Films with (111) faces compared by density of states near the Fermi level and net spin moment per atom

The table below holds calculated values of density of states near the Fermi level and net spin moment per atom for 12 films with (111) faces. All of them come from LDA runs in FLEUR. A relaxation with PBEsol provides the crystal structures used here.

```
crystal         crystal structure                     film  DOS within 0.2 eV of the Fermi level (states/eV per atom)  net moment per atom (μB)
Ni(111)                       fcc                   12.0 Å                                                      1.817                       0.6
Ni3W2Si4(111)                   –    9 Å, W at the surface                                                      1.008                       0.0
Ni2Au(111)                      –   7 Å, Ni at the surface                                                      2.228                       0.4
MnNi3(111)             Cu3Au type                    8.1 Å                                                      1.530                       1.1
Fe3Pt(111)             Cu3Au type                    6.4 Å                                                      1.443                       2.1
FeNi3(111)             Cu3Au type                    6.0 Å                                                      1.053                       1.2
Co(111)                       fcc                   10.0 Å                                                      1.195                       1.6
Ni3Mo2Si4(111)                  –   9 Å, Mo at the surface                                                      1.105                       0.4
VCo2Si3(111)                    –   12 Å, V at the surface                                                      0.450                       0.0
Ni2Au3(111)                     –  12 Å, Ni at the surface                                                      1.630                       0.2
MnPt3(111)             Cu3Au type                   20.1 Å                                                      0.964                       1.0
Fe3Ni(111)             Cu3Au type                    8.0 Å                                                      1.560                       1.8
```

Sorting by the density of states near the Fermi level leaves the net spin moment per atom without any clear pattern. The 3 crystals that contain iron have a mean net spin moment per atom of 1.7 μB, the others one of 0.6 μB.